# Exercise: formation energy, density and mean nearest-neighbour distance for a set of crystals of space group Cm

The formation energy, density and mean nearest-neighbour distance of 11 crystals of space group Cm appear in the table that follows. They come from calculations with PBEsol, carried out in Quantum ESPRESSO. The mean atomic mass column is obtained from the formula alone, not from the computed results.

| crystal | mean atomic mass (u) | formation energy (eV/atom) | density (g/cm³) | mean nearest-neighbour distance (Å) |
|---|---|---|---|---|
| Al5InN6 | 27.81 | -1.2204 | 4.1 | 1.9055 |
| YAl2InN4 | 39.21 | -0.9830 | 4.9 | 1.9622 |
| Al2GaPN2 | 30.45 | -0.7773 | 3.8 | 1.9829 |
| V2W2B3C | 64.25 | -0.4748 | 11.4 | 2.0170 |
| Ga3In3Sb2N4 | 71.10 | -0.0009 | 6.7 | 2.1319 |
| InTlN2 | 86.80 | 0.3902 | 8.8 | 2.1735 |
| CoNi2RuSi8 | 41.84 | -0.4794 | 5.2 | 2.3143 |
| Al2GaAsP2 | 43.43 | -0.4715 | 3.4 | 2.3765 |
| Al2GaInSbAsP2 | 62.14 | -0.2517 | 4.3 | 2.4600 |
| Hg4TeS3 | 128.27 | -0.1336 | 7.7 | 2.5649 |
| Ge2Sn2SeS3 | 69.73 | -0.3558 | 5.2 | 2.6814 |

As a general tendency, where the mean atomic mass is higher, the formation energy is higher too. Compare YAl2InN4 with Al2GaPN2: YAl2InN4 has the higher mean atomic mass, 39.21 u as against 30.45 u, and yet its formation energy (-0.9830 eV/atom) is lower than that of Al2GaPN2 (-0.7773 eV/atom). The 5 crystals that contain aluminium have a mean formation energy of -0.7408 eV/atom, while the others average -0.1757 eV/atom. Calculations of this kind do not show whether all of these crystals can be made, and some of them exist only on paper.